## Table of minimum optical phonon frequency, volume per atom and maximum zone-centre phonon frequency without LO shift for crystals that contain gallium

The table lists minimum optical phonon frequency, volume per atom and maximum zone-centre phonon frequency without LO shift for 13 crystals that contain gallium. All values were calculated with PBEsol in GPAW 26.7.0.

| crystal | structure | min. optical phonon at Γ (cm⁻¹) | volume per atom (Å³) | max. phonon at Γ, no LO shift (cm⁻¹) |
|---|---|---|---|---|
| GaIn3Te4 | I-42m | −33.50 | 29.309 | 200.7 |
| AlGaS3 | C2/m | −29.90 | 19.138 | 479.4 |
| GaBSbAs | P3m1 | 32.84 | 19.429 | 715.5 |
| Ga3Sb2As | I-4m2 | 50.17 | 26.672 | 242.1 |
| GaInSe2 | P4/mmm | 52.22 | 22.344 | 157.4 |
| AlGaCu2Te4 | I-4 | 56.36 | 26.835 | 302.8 |
| GaCu2BSe4 | I-4 | 64.12 | 19.087 | 542.3 |
| Ga3AlAs4 | Pmm2 | 68.26 | 23.009 | 362.1 |
| Ga3InC3 | P-6m2 | 71.43 | 14.330 | 671.7 |
| BaGa2H2 | P-3m1 | 101.91 | 16.881 | 1396.0 |
| Ga3W | I4/mmm | 109.01 | 15.077 | 213.8 |
| CaGaGeH | P3m1 | 146.69 | 17.164 | 1187.1 |
| AlGaCu | half-Heusler | 192.85 | 15.697 | 264.6 |

Sorting by volume per atom gives a rough picture of the minimum optical phonon frequency. Crystals with a larger volume per atom mostly have a lower minimum optical phonon frequency. Compare AlGaCu2Te4 with AlGaS3. The volume per atom is 26.835 Å³ for AlGaCu2Te4 and 19.138 Å³ for AlGaS3, so it is larger for AlGaCu2Te4. The minimum optical phonon frequency is 56.36 cm⁻¹ for AlGaCu2Te4 and −29.90 cm⁻¹ for AlGaS3, which is higher for AlGaCu2Te4. Another exception is CaGaGeH compared with Ga3InC3. CaGaGeH has the larger volume per atom, at 17.164 Å³ against 14.330 Å³. Its minimum optical phonon frequency is nonetheless higher, at 146.69 cm⁻¹ against 71.43 cm⁻¹. The largest volume per atom in the table is that of GaIn3Te4, 29.309 Å³. The smallest is that of Ga3InC3, 14.330 Å³. The phonon table lists imaginary frequencies as negative numbers. Where such a value appears, the structure is not stable as given. Some of the crystals listed exist only on paper. These calculations cannot show whether all of them can be made.